Crystals of space group R3m and their band gap and minimum optical phonon frequency

We used the unnamed code with r2SCAN to calculate the band gap and minimum optical phonon frequency of 9 crystals of space group R3m. The table shows the values. The column for mean atomic mass is derived from the formula alone.

| crystal | mean atomic mass (u) | band gap (eV) | min. optical phonon at Γ (cm⁻¹) |
|---|---|---|---|
| CdSnPb2Se4 | 120 | 0.547 | 35 |
| HgO | 108 | 0.000 | 19 |
| HgSnCO | 87 | 0.000 | 33 |
| SrZrO2 | 53 | 0.525 | 94 |
| Al2SbP | 52 | 0.860 | 80 |
| GeC | 42 | 2.280 | 105 |
| Al4GaAsP4 | 38 | 1.741 | 61 |
| GaBP2 | 36 | 0.710 | 136 |
| B4P3N | 19 | 1.106 | 179 |

Crystals with a higher minimum optical phonon frequency mostly have a lower mean atomic mass. An exception is SrZrO2. Its minimum optical phonon frequency is higher than that of Al4GaAsP4 (94 cm⁻¹ against 61 cm⁻¹), but its mean atomic mass is higher: 53 u against 38 u.

Of all entries, B4P3N has the highest minimum optical phonon frequency (179 cm⁻¹). HgO has the lowest (19 cm⁻¹). Crystals that contain phosphorus (4 of them) have a mean minimum optical phonon frequency of 114 cm⁻¹, compared with 57 cm⁻¹ for the others. These calculations do not show whether all of these crystals can be made. Some exist only on paper.